For 13 films with (110) faces, the mean nearest-neighbour distance and work function given here were obtained from r2SCAN calculations carried out with the unnamed plane-wave code.

<table>
<tr><th>crystal</th><th>crystal structure</th><th>film</th><th>mean nearest-neighbour distance (Å)</th><th>work function (eV)</th></tr>
<tr><td>BeNi(110)</td><td>CsCl type</td><td>5.5 Å</td><td>2.2146</td><td>5.09</td></tr>
<tr><td>CoSi2(110)</td><td>fluorite</td><td>7.5 Å</td><td>2.2846</td><td>5.04</td></tr>
<tr><td>CuPd(110)</td><td>CsCl type</td><td>18.8 Å</td><td>2.5701</td><td>5.04</td></tr>
<tr><td>Al2NiRu(110)</td><td>P4/mmm</td><td>10.5 Å</td><td>2.4901</td><td>4.85</td></tr>
<tr><td>Al3Ni2Au3(110)</td><td>P4mm</td><td>9.2 Å</td><td>2.5346</td><td>4.71</td></tr>
<tr><td>Nb2Au3(110)</td><td>I4/mmm</td><td>6.1 Å</td><td>2.8064</td><td>4.46</td></tr>
<tr><td>Ag8Au(110)</td><td>I4/mmm</td><td>18.2 Å</td><td>2.8843</td><td>4.24</td></tr>
<tr><td>Ti2Ta3C5(110)</td><td>–</td><td>8 Å, Ti at the surface</td><td>2.0115</td><td>3.67</td></tr>
<tr><td>TiTaNb2C4(110)</td><td>P4mm</td><td>11.1 Å</td><td>2.1414</td><td>3.62</td></tr>
<tr><td>Sc5GeTe4(110)</td><td>I4/m</td><td>12.9 Å</td><td>2.7599</td><td>3.25</td></tr>
<tr><td>LaInCu2(110)</td><td>–</td><td>7 Å, In at the surface</td><td>2.7418</td><td>3.22</td></tr>
<tr><td>La3InCu6Au2(110)</td><td>–</td><td>7 Å, Au at the surface</td><td>2.7182</td><td>3.02</td></tr>
<tr><td>Zr2CN(110)</td><td>P4/mmm</td><td>13.8 Å</td><td>2.2668</td><td>2.89</td></tr>
</table>

The values give no clear sign that the mean nearest-neighbour distance depends on the work function here. The work function ranges from 2.89 eV for Zr2CN(110) up to 5.09 eV for BeNi(110). The 3 crystals that contain nickel have a mean work function of 4.88 eV, while the remaining ones average 3.85 eV.